# Density, formation energy and mean nearest-neighbour distance of crystals of space group Pmm2 that contain iridium

For 13 crystals of space group Pmm2 that contain iridium, the table reports the density, formation energy and mean nearest-neighbour distance, computed at the r2SCAN level in VASP 6.6.1. Unlike the other columns, the mean atomic mass is obtained from the formula alone.

```
crystal	mean atomic mass (u)	density (g/cm³)	formation energy (eV/atom)	mean nearest-neighbour distance (Å)
Al4Ni2CuIr	60	8.0	-0.67	2.488
Al12CuIr3	60	6.6	-0.54	2.486
Al4Ni2PtIr	77	9.9	-0.85	2.495
NiIrSiGe	88	11.0	-0.33	2.423
CoIrAsP	89	10.4	-0.24	2.365
IrRu3	124	15.0	-0.05	2.656
CuIrWMo	134	15.5	-0.02	2.691
RhIr	148	17.5	-0.02	2.688
CuIrW2	156	17.9	0.03	2.696
PtIrWMo	167	18.4	-0.32	2.741
PtIrRuW	168	19.1	-0.19	2.705
Ta5NbPtIr	173	16.8	-0.50	2.642
TaPtIrW	188	20.1	-0.43	2.762
```

TaPtIrW shows the largest mean nearest-neighbour distance in the set, 2.762 Å, while CoIrAsP shows the smallest, 2.365 Å. In general, a higher density is accompanied by a larger mean nearest-neighbour distance, with some exceptions. NiIrSiGe and Al4Ni2CuIr run against the tendency: with a density of 11.0 g/cm³ against 8.0 g/cm³, NiIrSiGe has the higher density, whereas its mean nearest-neighbour distance, 2.423 Å against 2.488 Å, is smaller.